Crystals that contain chlorine, density and density of states near the Fermi level

We calculated density and density of states near the Fermi level for 8 crystals that contain chlorine with r2SCAN, running VASP 6.6.1. The values follow.

| crystal | structure | density (g/cm³) | DOS within 0.2 eV of the Fermi level (states/eV per atom) |
|---|---|---|---|
| K2AuPCl6 | Fm-3m | 3.4 | 0.068 |
| Cs2AlTlCl6 | P4/mmm | 3.6 | 0.078 |
| Pb2NCl | R-3m | 8.5 | 0.086 |
| Sr2CuCl2O2 | I4/mmm | 4.6 | 0.120 |
| Cs2GaTlCl6 | P4/mmm | 4.0 | 0.156 |
| Tl2MoCl6 | Fm-3m | 5.0 | 0.628 |
| Sr2TlAsCl2 | P-6m2 | 4.5 | 0.638 |
| K2PbClF6 | Fm-3m | 3.4 | 0.863 |

In these data, density does not follow density of states near the Fermi level in any clear way. K2PbClF6 has the highest density of states near the Fermi level in the table, 0.863 states/eV per atom. The lowest belongs to K2AuPCl6, with 0.068 states/eV per atom.